A table of films that contain carbon with their ionisation energy and electron affinity

We calculated the ionisation energy and electron affinity of 8 films that contain carbon with PBEsol in VASP, and the table collects the results. The geometries come from an earlier relaxation with PBE.

```
crystal           crystal structure                    film  ionisation energy (eV)  electron affinity (eV)
LiBC5(010)                     Amm2                   7.6 Å                   5.304                     4.7
Al2CS(11-20)                    R3m                   5.2 Å                   4.461                     4.4
Al2TeC(11-20)                   R3m                   5.5 Å                   4.405                     4.2
Si2GeSnC2(11-20)               P3m1                   7.1 Å                   4.398                     4.3
Ge5SnC2(11-20)                    –  7 Å, Sn at the surface                   4.224                     4.2
GeSn2C(11-20)                  P3m1                   3.9 Å                   4.223                     4.2
TiC(110)                zinc blende                  11.7 Å                   3.546                     3.4
BaHfCCl(11-20)                  R3m                   7.1 Å                   1.834                     1.8
```

The ionisation energy and the electron affinity tend to rise together: a higher ionisation energy usually means a larger electron affinity. The tendency does not hold for Al2TeC(11-20) and Si2GeSnC2(11-20). Although Al2TeC(11-20) has the higher ionisation energy, 4.405 eV compared with 4.398 eV, its electron affinity of 4.2 eV is smaller than the 4.3 eV of Si2GeSnC2(11-20). The electron affinity ranges from 1.8 eV for BaHfCCl(11-20) to 4.7 eV for LiBC5(010).